# Point defects in crystals that contain silicon: distance to the site's neighbours and change in volume per atom

Here are 11 point defects in crystals that contain silicon. Their distance to the site's neighbours and change in volume per atom were calculated with PBEsol in the unnamed code.

| crystal | crystal structure | defect | mean distance to neighbours (Å) | change in volume (%) |
|---|---|---|---|---|
| SiSn5 | P-3m1 | P-doped, cell of 36 atoms | 2.52 | −1.18 |
| Cu2HgSiTe4 | I-42m | Zn-doped, cell of 40 atoms | 2.67 | −0.99 |
| Ca3SiO | Imma | P-doped, cell of 40 atoms | 3.31 | −0.56 |
| Hf3Ni2Si3 | Cmcm | 8.33% Ge | 2.44 | 0.37 |
| Si5PbN8 | R-3m | C-doped, cell of 28 atoms | 1.94 | 0.63 |
| Pt2Si | P-62m | 11.1% Ge | 2.56 | 0.83 |
| Si | Ia-3 | 1.56% Bi | 2.70 | 1.03 |
| ZrTi3Si8 | Amm2 | 12.5% Ge | 2.54 | 1.56 |
| SnSiO4 | Cmmm | Bi-doped, cell of 48 atoms | 2.16 | 1.86 |
| Co2SiGe | P2_1 | 12.5% Sb | 2.67 | 2.77 |
| Si3Ge11 | Cm | Sb-doped, cell of 28 atoms | 2.64 | 2.84 |

In this set, the distance to the site's neighbours shows no clear trend with the change in volume per atom.